**Computed density of states near the Fermi level, defect formation energy and maximum atomic spin moment for chromium vacancies**

The table lists the density of states near the Fermi level, defect formation energy and maximum atomic spin moment of 8 chromium vacancies, as calculated with PBEsol in Quantum ESPRESSO 7.5.

| crystal | crystal structure | defect | DOS within 0.4 eV of the Fermi level (states/eV per atom) | defect formation energy (eV) | max. spin moment of an atom (μB) |
|---|---|---|---|---|---|
| Cr2GaC | P6_3/mmc | Cr vacancy, cell of 31 atoms | 0.77 | 1.646 | 0.555 |
| Cr3Ge | Pm-3n | Cr vacancy, cell of 31 atoms | 0.77 | 1.937 | 0.604 |
| CrMo3N4 | P-3m1 | Cr vacancy, cell of 31 atoms | 0.43 | 0.327 | 0.815 |
| CrMoN2 | P6_3/mmc | Cr vacancy, cell of 31 atoms | 0.52 | 0.465 | 0.830 |
| MnCrB2 | Amm2 | Cr vacancy, cell of 23 atoms | 0.81 | 2.844 | 1.264 |
| CrO2 | P4_2/mnm | Cr vacancy, cell of 23 atoms | 0.38 | 0.372 | 1.453 |
| Ti3CrN4 | P4/mmm | Cr vacancy, cell of 31 atoms | 0.39 | 0.693 | 1.707 |
| Cr3WO8 | Cmmm | Cr vacancy (site 1 of 2), cell of 23 atoms | 0.30 | 4.811 | 1.748 |

The highest defect formation energy in the table is found for the Cr vacancy in Cr3WO8 (4.811 eV), the lowest for the Cr vacancy in CrMo3N4 (0.327 eV). Within this set, the maximum atomic spin moment and the defect formation energy vary without a clear connection.

The defect energies refer to the pure elements as the source and sink of exchanged atoms. The defects are neutral.